This section collects longitudinal speed of sound and band gap for 11 crystals that contain zinc. The values are results of LDA calculations carried out with VASP. Only the mean atomic mass is not a calculated quantity here. It is fixed by the formula.

| crystal | structure | longitudinal speed of sound (km/s) | mean atomic mass (u) | band gap (eV) |
|---|---|---|---|---|
| ZnHg3Te4 | P-4m2 | 3.050 | 147 | 0.00 |
| Zn3Te2Se | I-4m2 | 4.063 | 88 | 1.05 |
| MgZnTe2 | P-4m2 | 3.764 | 86 | 1.55 |
| ZnCdSe2 | P-4m2 | 4.042 | 84 | 0.70 |
| Zn5TeSe4 | R3m | 4.352 | 77 | 0.42 |
| ZnIn2Se2S2 | Cmm2 | 3.873 | 74 | 0.95 |
| Zn2SeS | R3m | 4.973 | 60 | 1.45 |
| LiZnAs | half-Heusler | 5.096 | 49 | 0.79 |
| Zn4TeO7 | F-43m | 6.063 | 42 | 0.00 |
| ZnGeN2 | R-3m | 7.138 | 42 | 0.78 |
| Sc2ZnO4 | spinel | 7.888 | 31 | 2.97 |

There is a general tendency for the mean atomic mass to be lower in crystals whose longitudinal speed of sound is higher. Not every pair follows the rule. For Zn3Te2Se the longitudinal speed of sound is 4.063 km/s and for ZnIn2Se2S2 it is 3.873 km/s, yet the mean atomic mass of Zn3Te2Se (88 u) is higher than that of ZnIn2Se2S2 (74 u). Of all entries, ZnHg3Te4 shows the lowest longitudinal speed of sound, 3.050 km/s, and Sc2ZnO4 the highest, 7.888 km/s.